Table of net spin moment per atom and density of states near the Fermi level for crystals that contain platinum

The net spin moment per atom and density of states near the Fermi level of 10 crystals that contain platinum were calculated with LDA. The program was GPAW 26.7.0. The results are in the table. The atomic positions and cells had already been relaxed with PBE.

```
crystal	net moment per atom (μB)	DOS within 0.2 eV of the Fermi level (states/eV per atom)
MnPtAs (half-Heusler)	1.3	0.3
Hf2CoPt3Si4 (P-4m2)	0.0	0.6
FePt (P4/mmm)	1.6	0.7
NiCu3Pt2 (P-3m1)	0.1	0.9
Fe2NiPt (P2/m)	1.6	0.9
FePt3 (Cu3Au type)	1.1	1.3
MnCoNiPt (Pmmm)	1.2	1.4
FePtSb (P-62m)	0.8	1.4
NiPt (I4_1/amd)	0.5	1.6
NiPt (R-3m)	0.5	1.6
```

Sort the crystals by net spin moment per atom. The density of states near the Fermi level then rises and falls without a clear trend. Split the table in two. The 4 crystals that contain iron have a mean net spin moment per atom of 1.3 μB. The rest have 0.6 μB.